This table lists the maximum zone-centre phonon frequency without LO shift, Young's modulus and bulk modulus of 15 crystals of three elements. All values were calculated with PET-OMat-S in UPET 0.3.1.

```
crystal    structure  max. phonon at Γ, no LO shift (cm⁻¹)  Young's modulus (GPa)  bulk modulus (GPa)
TiMoN2          P312                                 571.5                 453.64              298.55
ScAlB4          Pmmm                                 932.4                 336.31              182.05
VMoP2           P3m1                                 450.1                 316.06              184.65
Fe2NiPt5      I4/mmm                                 216.2                 232.80              157.04
Mn2Ni9Pt      P4/mmm                                 280.1                 225.46              183.18
YNbO4         P2_1/c                                 781.7                 206.49              167.55
Nb2Ru3N5        R-3m                                 520.0                 186.14              286.53
Nb6AlPt         Pm-3                                 280.8                 161.70              161.00
HfWSi4          Amm2                                 398.9                 156.94              151.08
GaIn5N6           Pm                                 585.8                 156.59              124.01
FeNiSn2       P6/mmm                                 261.7                 121.49               97.48
AlCo2Ag      Heusler                                 275.4                 110.20              149.98
Ni3Pd3Sn2         Pm                                 220.2                 108.85              153.68
CuPTe2          R-3m                                 260.7                  77.55               68.12
Cd2TeSe        P-4m2                                 153.4                  38.00               39.56
```

Of the crystals listed, TiMoN2 has the highest Young's modulus (453.64 GPa) and Cd2TeSe the lowest (38.00 GPa). Across the table, a higher Young's modulus tends to go with a higher bulk modulus. ScAlB4 and Nb2Ru3N5 are an example where the tendency fails: the Young's modulus of ScAlB4 is higher (336.31 GPa against 186.14 GPa), and still its bulk modulus, 182.05 GPa, is lower than the 286.53 GPa found for Nb2Ru3N5.